A look at band gaps in crystals of space group Cc

For 11 crystals of space group Cc, we calculated the band gaps. The calculations used LDA and were carried out in CP2K 2026.2. The atomic positions and cells come from an earlier relaxation with r2SCAN. No calculation was needed for the mean atomic mass. The chemical formula fixes it. Band gaps from LDA typically fall short of measured values.

| crystal | mean atomic mass (u) | band gap (eV) |
|---|---|---|
| AlGa2Cd3Bi3Te3 | 126 | 0.0 |
| GaIn2Sb3 | 111 | 0.0 |
| Si3GeC2 | 30 | 0.2 |
| Al3GaSb4 | 80 | 0.7 |
| AgHgAsS3 | 80 | 1.1 |
| GaAl3As4 | 56 | 1.2 |
| Ti2N2O | 28 | 1.3 |
| Al3GaP4 | 34 | 1.5 |
| Ge2SiN4 | 33 | 2.8 |
| AlB2N3 | 15 | 3.2 |
| GaAl3N4 | 26 | 3.2 |

On average, the band gap is 2.6 eV for the 4 crystals that contain nitrogen. For the rest, it is 0.7 eV. In most cases, the crystals with the higher mean atomic mass show the smaller band gap. Compare GaAl3As4 with Si3GeC2. The mean atomic mass is 56 u for GaAl3As4 and 30 u for Si3GeC2. The band gap is 1.2 eV for GaAl3As4 and 0.2 eV for Si3GeC2. So GaAl3As4 has the higher mean atomic mass but the larger band gap. The tendency also breaks down for Ge2SiN4 and Ti2N2O. With 33 u, Ge2SiN4 has a higher mean atomic mass than Ti2N2O, which has 28 u. Even so, the band gap of Ge2SiN4 is larger, at 2.8 eV versus 1.3 eV.